The gap between filled and empty levels and maximum atomic spin moment shown here for 9 point defects in crystals that contain aluminium were obtained by calculation, with PW91 as the method and SIESTA 5.4.2 as the program. For the structures themselves we relied on a previous relaxation with PBE.

```
crystal	crystal structure	defect	gap between filled and empty levels (eV)	max. spin moment of an atom (μB)
Mg2Al3GaO8	C2/m	Na-doped, cell of 28 atoms	0.000	0.211
ScAlCl6	R-3	Ti-doped, cell of 32 atoms	0.000	0.913
Li2AlGaO4	C222_1	Sn-doped, cell of 32 atoms	0.000	0.259
Al2GaInO6	R3	In vacancy, cell of 39 atoms	0.000	0.552
Be2Al3GaO8	Pm	Al vacancy (site 1 of 3), cell of 41 atoms	0.000	1.018
LaYAl2O6	R32	Al vacancy, cell of 39 atoms	0.074	0.415
ScAlN2	P3m1	Cu interstitial, cell of 37 atoms	0.111	0.247
Al5GaN6	Cm	Al interstitial, cell of 37 atoms	0.411	0.251
NbAlO4	C2/m	N-doped, cell of 48 atoms	0.803	0.637
```

No crystal in the table exceeds the Al vacancy in Be2Al3GaO8 in maximum atomic spin moment, which reaches 1.018 μB there, and none falls below Na-doped Mg2Al3GaO8, at 0.211 μB. In this set, the gap between filled and empty levels does not follow the maximum atomic spin moment in any recognisable way.